# Table: volume per atom and elastic constant C12 of crystals of space group P-3m1

Using UPET at the PET-OMat-S level, we calculated the volume per atom and elastic constant C12 of 9 crystals of space group P-3m1. The values are listed below.

| crystal | volume per atom (Å³) | C12 (GPa) |
|---|---|---|
| Sc2BN3 | 9.48 | 433 |
| WMo3N4 | 10.13 | 240 |
| Ba2MnCrO6 | 14.44 | 83 |
| TiNb3Al2Cu6 | 14.48 | 124 |
| CrNiAs2 | 15.05 | 74 |
| TiAl2Pt3 | 15.26 | 150 |
| In4Cu7Pd | 15.42 | 98 |
| CuAgSb2 | 22.16 | 56 |
| MgHfAg2Se4 | 25.43 | 26 |

The elastic constant C12 and the volume per atom broadly move in opposite directions. A crystal with a higher elastic constant C12 will usually have a smaller volume per atom, though not always. TiAl2Pt3 and Ba2MnCrO6 go against this tendency. The elastic constant C12 is higher for TiAl2Pt3 (150 GPa) than for Ba2MnCrO6 (83 GPa), whereas the volume per atom of TiAl2Pt3, 15.26 Å³, is larger than that of Ba2MnCrO6, 14.44 Å³. In4Cu7Pd and CrNiAs2 also go against the trend. The elastic constant C12 of In4Cu7Pd is higher than that of CrNiAs2 (98 GPa and 74 GPa respectively), but the volume per atom of In4Cu7Pd, at 15.42 Å³, is larger than the 15.05 Å³ found for CrNiAs2. The highest elastic constant C12 here is that of Sc2BN3, 433 GPa, and the lowest is found for MgHfAg2Se4, 26 GPa.